**Results for crystals that contain aluminium: formation energy and volume per atom**

The formation energy and volume per atom given here for 10 crystals that contain aluminium were obtained by calculation, with PBEsol as the method and the unnamed code as the code. The mean atomic mass is taken from the chemical formula and does not depend on the calculations.

| crystal | structure | formation energy (eV/atom) | volume per atom (Å³) | mean atomic mass (u) |
|---|---|---|---|---|
| Zr6Hf4VAlN12 | C2 | -1.7371 | 11.20 | 62.80 |
| LaAl3O6 | P3m1 | -2.6808 | 11.68 | 31.59 |
| NbAlCO | P3m1 | -0.8805 | 12.42 | 36.97 |
| TiAl3Ni2 | P-3m1 | -0.5171 | 13.30 | 41.03 |
| Al2CoAg | P4/mmm | -0.3531 | 13.63 | 55.19 |
| Al2GaInS6 | Cm | -0.8045 | 20.18 | 43.09 |
| AlInBAs3 | Imm2 | 0.0123 | 21.04 | 62.90 |
| AlAs | zinc blende | -0.4387 | 22.84 | 50.95 |
| Al3GaCd4As4S4 | R3m | -0.5520 | 23.54 | 64.26 |
| Al3GaHg2Se4 | Cm | -0.4591 | 26.68 | 86.77 |

Of the crystals in the table, Al3GaHg2Se4 has the largest volume per atom, at 26.68 Å³, and Zr6Hf4VAlN12 the smallest volume per atom, at 11.20 Å³. In general, a larger volume per atom goes along with a higher mean atomic mass in these crystals, with some exceptions. One exception is TiAl3Ni2 compared with Zr6Hf4VAlN12. Although the volume per atom of TiAl3Ni2 is larger, at 13.30 Å³ against 11.20 Å³, its mean atomic mass of 41.03 u is lower than the 62.80 u of Zr6Hf4VAlN12. For the 3 entries that contain gallium, the volume per atom averages 23.47 Å³, compared with 15.16 Å³ for all other entries.